Using VASP with PBEsol, we computed the elastic constant C12, longitudinal speed of sound and formation energy of 7 crystals of four elements. The table gives the values.

```
crystal             C12 (GPa)  longitudinal speed of sound (km/s)  formation energy (eV/atom)
Ba2ZnTeO6 (Fm-3m)         108                                 5.5                     -2.0816
SiGePb6O2 (P4/mmm)         39                                 3.1                     -0.1409
Al4InSb4P (I-4)            37                                 4.7                     -0.1713
Al2In3As3P2 (R3m)          44                                 4.9                     -0.2880
Au2HgSiTe4 (I-42m)         48                                 3.1                     -0.0258
TiMoCN (P4/mmm)           349                                 8.6                     -0.7761
Mg2AlAuTe4 (I-42m)         40                                 3.5                     -0.5154
```

There was a general trend in the table for the formation energy to be lower when the longitudinal speed of sound was higher. An exception to this was found in Al4InSb4P compared with Mg2AlAuTe4: 4.7 km/s against 3.5 km/s for the longitudinal speed of sound, which is higher for Al4InSb4P, but -0.1713 eV/atom against -0.5154 eV/atom for the formation energy, which is higher for Al4InSb4P.

Calculations of this kind do not show whether all of these crystals can be made, and some of them exist only on paper.